## Minimum direct gaps of crystals of space group Cm that contain selenium

The table below holds 12 crystals of space group Cm that contain selenium. Its columns give the minimum direct gaps. The values come from calculations with PBE0@PBE in GPAW. These calculations use structures that were relaxed with r2SCAN. Mean atomic mass needs no calculation of the crystal. The formula fixes it.

```
crystal	minimum direct gap (eV)	mean atomic mass (u)
Zn3SeS2	3.625	56.5
Zn2CdTe2Se	2.187	96.2
Cd3SeS2	2.424	80.1
Ge2TeSe	1.522	88.0
ZnCdSe2	2.403	83.9
Mg2ZnCdSeS3	3.737	50.2
Cd5SeS4	2.443	76.9
Ge6TeSe5	1.428	79.9
Na3Y3Se5S	4.087	63.6
Cd6TeSe5	1.791	99.7
ZrSnPb2Se6	2.269	109.8
KPH2SeO3	5.990	24.9
```

KPH2SeO3 has the largest minimum direct gap here, 5.990 eV. Ge6TeSe5 has the smallest, 1.428 eV. Look at the mean atomic mass and the minimum direct gap side by side. Where the mean atomic mass is higher, the minimum direct gap is mostly smaller. One exception is ZrSnPb2Se6 against Ge6TeSe5. ZrSnPb2Se6 has the higher mean atomic mass (109.8 u against 79.9 u). Yet its minimum direct gap is larger: 2.269 eV against 1.428 eV. Consider the 4 crystals that contain tellurium. Their minimum direct gap averages 1.732 eV. For all other crystals, the average is 3.372 eV. The calculations treat all these crystals alike. They do not reveal whether each can be made. Some exist only on paper.